The table that follows reports the formation energy, bulk modulus and Young's modulus of 17 crystals of space group P2_1, each calculated with SevenNet-l3i5 in SevenNet 0.13.0.

```
crystal,formation energy (eV/atom),bulk modulus (GPa),Young's modulus (GPa)
PdRuSi2,-0.55,213.24,124.53
CoPdGe2,-0.26,111.60,63.30
Al2NiRu,-0.63,161.12,136.58
YAlInN3,-0.95,139.10,137.35
SnSiO4,-2.04,7.32,25.63
TiSiN2O,-1.75,111.51,114.38
FeCoSn2,0.11,144.41,96.76
HfSi2SnO8,-2.55,14.60,37.39
YScAlN3,-1.55,128.72,129.79
NiRuSi2,-0.59,214.26,170.39
Ru4Si3Ge,-0.55,145.42,149.33
Ni4Si3Ge,-0.37,168.62,78.36
Ni2SbPS2,-0.33,82.85,82.13
NiRuGe2,-0.29,140.10,104.35
Ir2SiGe,-0.43,126.77,83.86
CoRuSi2,-0.59,192.90,184.80
Si3Ge3Sn2,0.07,60.99,68.73
```

Of all the entries, FeCoSn2 reaches the highest formation energy, 0.11 eV/atom, whereas HfSi2SnO8 shows the lowest, -2.55 eV/atom. The data give no clear sign that the formation energy depends on the Young's modulus in this set. Of the entries, 3 crystals contain oxygen, and their mean formation energy is -2.11 eV/atom, whereas the remaining crystals average -0.49 eV/atom.